**Bulk modulus, shear modulus and density of crystals that contain aluminium**

The table below gives the bulk modulus, shear modulus and density of 15 crystals that contain aluminium, calculated with SevenNet-0 in SevenNet. The calculations do not settle whether these crystals can all be made, and some are purely hypothetical.

```
crystal,structure,bulk modulus (GPa),shear modulus (GPa),density (g/cm³)
MgZnAl3GaO8,R3m,178.0,82.9,4.37
Al2In3P5,Imm2,65.5,30.1,3.84
Al6SbAs2P3,C2,78.7,33.8,3.19
Al5Cu3AgAu,Cm,109.6,21.0,6.76
TiAlO3,R3c,194.5,75.8,4.16
La2ScAlO6,Fm-3m,170.7,72.8,6.08
Al2GaInSiO8,Cm,154.5,69.4,4.68
AlCuTe2,Pmn2_1,48.2,15.6,5.10
YAlN2,P3m1,117.2,30.7,4.08
NbAlO4,Imm2,120.4,29.2,2.95
Nb3Al3C5,P6_3/mmc,203.6,99.7,5.47
AlB4N5,R3m,351.6,184.4,3.41
TiTaAl4,Imma,112.6,25.0,5.78
TaAl,P4/mmm,184.3,35.1,10.35
LuYAl2O6,P-3m1,175.8,80.8,5.86
```

Knowing the density of a crystal here says little about its bulk modulus. The density ranges from 2.95 g/cm³ for NbAlO4 to 10.35 g/cm³ for TaAl.